Set: 11 antimony-doped crystals that contain carbon. Quantities: distance to the site's neighbours and change in volume per atom. Source: PET-OMat-S+D3(BJ) calculations in UPET.

| crystal | crystal structure | defect | mean distance to neighbours (Å) | change in volume (%) |
|---|---|---|---|---|
| Sr2SiCN4 | C2/m | Sb-doped, cell of 32 atoms | 1.920 | 0.22 |
| Si4GeC5 | P3m1 | Sb-doped, cell of 40 atoms | 2.056 | 1.40 |
| SiC | P6_3mc | Sb-doped, cell of 32 atoms | 2.057 | 2.64 |
| Si4SnC5 | P3m1 | Sb-doped, cell of 70 atoms | 2.065 | −0.15 |
| Si3GeC4 | P-43m | Sb-doped, cell of 32 atoms | 2.077 | 1.65 |
| Si7SnC8 | Cm | Sb-doped, cell of 32 atoms | 2.086 | 2.54 |
| Si5SnC6 | R3 | Sb-doped, cell of 48 atoms | 2.092 | −0.23 |
| TiSiC2 | P3m1 | Sb-doped, cell of 32 atoms | 2.099 | 2.59 |
| SiPbC2 | R3m | Sb-doped, −1% biaxial strain in the (0001) plane, cell of 28 atoms | 2.110 | −0.64 |
| Si5PbC6 | P3m1 | Sb-doped, cell of 36 atoms | 2.110 | 2.35 |
| Zr3Si5C8 | P-4 | Sb-doped, cell of 32 atoms | 2.161 | 2.62 |

No clear trend links the distance to the site's neighbours to the change in volume per atom here. Top of the range in change in volume per atom: Sb-doped SiC, 2.64 %. Bottom: Sb-doped SiPbC2, −0.64 %.